Volume per atom and density for a set of crystals of space group P6_3/mmc

We computed the volume per atom and density of 18 crystals of space group P6_3/mmc with PBEsol in VASP 6.6.1. The values are listed below.

```
crystal  volume per atom (Å³)  density (g/cm³)
LiCuF2                  9.225             4.88
V3AlC2                 10.708             5.27
AlW2N                  12.675            13.38
V2InC                  12.978             7.32
NiPdGe                 13.004            10.12
MgAgN                  13.895             5.82
MoP2                   14.777             5.91
NaF                    15.041             2.32
FeMoSn                 15.292             9.79
Al3Ru2                 15.314             6.14
CaCuP                  17.896             4.16
Ga3Hg                  19.453             8.74
Zr2Al                  19.991             5.80
Zr2As2S                21.401             5.65
Ag2SiPb                21.518             8.70
Mg3In                  22.035             3.54
LaTiPb                 24.397             8.94
RbLiSe2                27.837             3.73
```

No clear trend links the density to the volume per atom in this table. The density of a crystal is its mean atomic mass divided by its volume per atom. With the mass in u and the volume in Å³, multiplying by 1.6605 gives the density in g/cm³. Although the volume per atom of NaF (15.041 Å³) is close to that of FeMoSn (15.292 Å³), the two differ clearly in density, with 2.32 g/cm³ and 9.79 g/cm³.